For 17 crystals that contain yttrium, the maximum zone-centre phonon frequency without LO shift and density were calculated with MACE-MPA-0 using MACE, and the results are collected in the table below. The calculations do not produce the mean atomic mass, which is determined by the formula of each crystal.

| crystal | max. phonon at Γ, no LO shift (cm⁻¹) | density (g/cm³) | mean atomic mass (u) |
|---|---|---|---|
| YAlOs3Si (P6_3/mmc) | 359.21 | 11.94 | 119.11 |
| YInAu2 (Heusler) | 128.68 | 11.47 | 149.42 |
| Lu3Y3Ta2O14 (C2) | 870.85 | 7.83 | 62.61 |
| YAg (CsCl type) | 111.57 | 6.70 | 98.39 |
| LaYGa2O6 (I-42m) | 697.60 | 6.56 | 46.33 |
| Y3ReO8 (Cmcm) | 815.87 | 6.35 | 48.41 |
| LaYAl2O6 (R32) | 730.55 | 5.80 | 37.78 |
| Y2Mg3Bi4 (P-43m) | 221.80 | 5.30 | 120.74 |
| YAl2GaN4 (Pmmm) | 699.65 | 5.26 | 33.58 |
| Y2AlInN4 (P-4m2) | 673.32 | 5.19 | 46.96 |
| Y4PIO4 (C2/m) | 530.91 | 5.13 | 57.75 |
| YScN2 (P4/nmm) | 590.34 | 5.06 | 40.47 |
| YSc3Ga3In2P9 (P31m) | 295.47 | 4.54 | 52.30 |
| LaY3Si6N8O6 (Cm) | 1047.66 | 4.42 | 32.59 |
| YAl4N5 (C2/m) | 722.73 | 4.32 | 26.69 |
| LaYSi2O7 (C2) | 982.32 | 4.24 | 36.00 |
| Rb2Y2S3O (Pm) | 363.86 | 3.73 | 57.62 |

There is a broad tendency for a higher mean atomic mass to go with a lower maximum zone-centre phonon frequency without LO shift. Compare Lu3Y3Ta2O14 with YScN2: the former has the higher mean atomic mass, at 62.61 u against 40.47 u, but its maximum zone-centre phonon frequency without LO shift of 870.85 cm⁻¹ is higher than the 590.34 cm⁻¹ of YScN2. The 4 crystals that contain lanthanum have a mean maximum zone-centre phonon frequency without LO shift of 864.53 cm⁻¹, compared with 491.10 cm⁻¹ for the rest. The highest maximum zone-centre phonon frequency without LO shift in the table belongs to LaY3Si6N8O6, at 1047.66 cm⁻¹, and the lowest to YAg, at 111.57 cm⁻¹.